## Films that contain platinum compared by net spin moment per atom, work function and density of states near the Fermi level

This table contains calculated values of net spin moment per atom, work function and density of states near the Fermi level for 10 films that contain platinum. All calculations were done in VASP using PBE.

```
crystal          crystal structure                     film  net moment per atom (μB)  work function (eV)  DOS within 0.2 eV of the Fermi level (states/eV per atom)
Co2Ni2PdPt(001)                  –  13 Å, Pd at the surface                      0.97                4.72                                                      1.284
MnPtSb(110)                      –  11 Å, Mn at the surface                      1.35                4.55                                                      0.411
Ni3AuPt(100)                     –   8 Å, Au at the surface                      0.50                5.01                                                      1.571
Co2NiPt3(11-20)                  –   8 Å, Ni at the surface                      0.97                4.89                                                      1.380
Co2Pt5Mo3(100)                   –  11 Å, Co at the surface                      0.40                4.81                                                      1.088
MnPtTe2(10-10)               P-3m1                   14.8 Å                      1.01                4.66                                                      0.506
Ni6PtGe(111)                     –   8 Å, Ge at the surface                      0.36                4.89                                                      1.535
FePt2Mo(100)                     –   9 Å, Fe at the surface                      0.74                4.78                                                      1.035
Ni2CuPt(100)                     –   9 Å, Cu at the surface                      0.40                4.85                                                      1.320
FeCo2Pt(110)                     –   8 Å, Pt at the surface                      1.68                5.25                                                      1.031
```

- There is a tendency for the net spin moment per atom to be smaller in crystals whose density of states near the Fermi level is higher.
- Co2NiPt3(11-20) has a higher density of states near the Fermi level than Co2Pt5Mo3(100) (1.380 states/eV per atom against 1.088 states/eV per atom), but its net spin moment per atom is larger (0.97 μB against 0.40 μB).
- For FePt2Mo(100) and FeCo2Pt(110), the density of states near the Fermi level is nearly the same (1.035 states/eV per atom, 1.031 states/eV per atom), whereas the net spin moment per atom is 0.74 μB for FePt2Mo(100) and 1.68 μB for FeCo2Pt(110).
- The net spin moment per atom ranges from 0.36 μB for Ni6PtGe(111) to 1.68 μB for FeCo2Pt(110).